Table of effective electron mass and effective hole mass for crystals that contain oxygen

The table lists effective electron mass and effective hole mass for 14 crystals that contain oxygen, calculated at the PBEsol level with GPAW 26.7.0. Structures used here come from an earlier relaxation with PBE. Values of mean atomic mass come from the chemical formula rather than from the calculations.

| crystal | electron mass (mₑ) | hole mass (mₑ) | mean atomic mass (u) |
|---|---|---|---|
| Au2SbAsO8 (C2) | 2.2 | 2.2 | 60 |
| HfTiO4 (P2_1/m) | 1.4 | 1.8 | 48 |
| ZrHgB2O6 (R-3) | 0.8 | 1.1 | 41 |
| Li2TaNbO6 (R-3) | 0.6 | 1.8 | 38 |
| MgBeO2 (P3m1) | 0.5 | 3.0 | 16 |
| HfSiO4 (Cmmm) | 0.5 | 1.7 | 45 |
| HfSi2SnO8 (Cm) | 0.5 | 3.8 | 40 |
| HfSi2SnO8 (I-4m2) | 0.4 | 2.2 | 40 |
| Hf2SiGeO8 (Immm) | 0.4 | 1.6 | 49 |
| Hf2SiSnO8 (Immm) | 0.4 | 1.6 | 53 |
| GeSnO3 (Amm2) | 0.4 | 1.8 | 48 |
| Ge2N2O (Cmc2_1) | 0.3 | 1.5 | 38 |
| AlGa2InO6 (Cm) | 0.2 | 3.0 | 38 |
| Ga2O3 (R-3c) | 0.2 | 1.4 | 37 |

The effective electron mass and the effective hole mass show no clear relation in this table. The effective hole mass of HfSi2SnO8 (Cm), 3.8 mₑ, is the largest effective hole mass listed, while that of ZrHgB2O6, 1.1 mₑ, is the smallest effective hole mass.